The density of states near the Fermi level and volume per atom shown for these 14 crystals of three elements are calculated values, obtained with TPSS in VASP. One column stands apart: the mean atomic mass follows from the composition, not from the calculations.

| crystal | structure | mean atomic mass (u) | DOS within 0.2 eV of the Fermi level (states/eV per atom) | volume per atom (Å³) |
|---|---|---|---|---|
| MnGaNi2 | Heusler | 61 | 0.68 | 11.81 |
| NiAu2Sn | Heusler | 143 | 0.59 | 16.85 |
| NbCrSi | P-62m | 58 | 0.53 | 13.81 |
| Ru2SiGe3 | P3m1 | 75 | 0.52 | 16.77 |
| MnGaPd2 | Heusler | 84 | 0.48 | 14.47 |
| InPdSn2 | P-3m1 | 115 | 0.40 | 24.21 |
| TaSi2C3 | P3m1 | 46 | 0.39 | 11.68 |
| Ta2WN3 | P-6 | 98 | 0.39 | 11.35 |
| MnAg2Sn | Heusler | 97 | 0.32 | 18.06 |
| MoSi2C3 | P3m1 | 31 | 0.26 | 11.22 |
| Al3NiPt | P3m1 | 67 | 0.22 | 14.89 |
| Cd2TeS | P4/mmm | 96 | 0.18 | 24.62 |
| Si5GeC4 | Imm2 | 26 | 0.10 | 11.90 |
| SiGe3Sn2 | P3m1 | 81 | 0.06 | 26.97 |

In this table, mean atomic mass and density of states near the Fermi level show no clear relation. The highest density of states near the Fermi level in the table belongs to MnGaNi2, at 0.68 states/eV per atom, and the lowest density of states near the Fermi level to SiGe3Sn2, at 0.06 states/eV per atom.